# Calculated mean nearest-neighbour distance, Fermi velocity and density of crystals of the Cu3Au type

We start with a table of 14 crystals of the Cu3Au type. Its columns show the mean nearest-neighbour distance, Fermi velocity and density, each calculated with SIESTA 5.4.2 at the LDA level. With LDA, calculated volumes usually come out slightly too small, so the densities are slightly too high.

| crystal | mean nearest-neighbour distance (Å) | mean Fermi velocity (×10⁵ m/s) | density (g/cm³) |
|---|---|---|---|
| Mn3Ge | 2.52 | 1.922 | 8.71 |
| Fe3Sn | 2.62 | 2.156 | 9.32 |
| AuPd3 | 2.75 | 3.070 | 14.65 |
| FePt3 | 2.71 | 3.083 | 19.00 |
| TaFe3 | 2.54 | 3.417 | 12.55 |
| Cu3Pt | 2.56 | 5.433 | 13.46 |
| NiMo3 | 2.69 | 5.529 | 10.43 |
| TaIr3 | 2.73 | 6.342 | 21.94 |
| AgW3 | 2.79 | 6.558 | 17.86 |
| ZrAl3 | 2.85 | 7.213 | 4.35 |
| Ag3Pt | 2.81 | 8.354 | 13.70 |
| Au3Pd | 2.83 | 8.716 | 18.07 |
| Mg3Sn | 3.12 | 9.777 | 3.72 |
| Mg3In | 3.12 | 10.644 | 3.65 |

The mean nearest-neighbour distance and the Fermi velocity tend to rise together in this table, although not without exception. Not every pair follows this. The Fermi velocity of AuPd3 (3.070 ×10⁵ m/s) is lower than that of Cu3Pt (5.433 ×10⁵ m/s), even though AuPd3 has a larger mean nearest-neighbour distance, 2.75 Å against 2.56 Å. Fe3Sn and TaFe3 form another exception: Fe3Sn has the larger mean nearest-neighbour distance (2.62 Å against 2.54 Å), yet its Fermi velocity of 2.156 ×10⁵ m/s is lower than that of TaFe3, which is 3.417 ×10⁵ m/s.